## Computed density and mean nearest-neighbour distance of crystals of three elements

The density and mean nearest-neighbour distance of 10 crystals of three elements were determined by PET-OMAD-S calculations in UPET and are presented below. Values of the mean atomic mass follow from the formula of each crystal and are not calculation results.

```
crystal           mean atomic mass (u)  density (g/cm³)  mean nearest-neighbour distance (Å)
AlB5N6 (P3m1)                     13.8              3.5                                 1.58
TiZnO3 (R3c)                      32.2              5.3                                 1.89
GeSnO4 (P-42_1m)                  42.6              6.6                                 1.93
VInC2 (P6_3mc)                    47.4              5.8                                 1.94
Zn3CdO4 (Pm-3m)                   46.6              7.2                                 2.20
Zn5CdS6 (P3m1)                    52.6              4.4                                 2.33
VPbS2 (P6_3/mmc)                  80.6              6.9                                 2.48
Sc2Te2Se (P-6m2)                  84.8              4.8                                 2.76
Mg2TeS (P4/mmm)                   52.1              4.0                                 2.78
K4PbTe3 (I4/mcm)                  93.3              4.4                                 3.25
```

In general, the mean atomic mass is higher where the mean nearest-neighbour distance is larger, although the relation is not strict. One departure from the trend concerns Mg2TeS and VPbS2: the mean nearest-neighbour distance of Mg2TeS is larger (2.78 Å versus 2.48 Å), yet its mean atomic mass (52.1 u) is lower than that of VPbS2 (80.6 u). The mean nearest-neighbour distance ranges from 1.58 Å for AlB5N6 to 3.25 Å for K4PbTe3.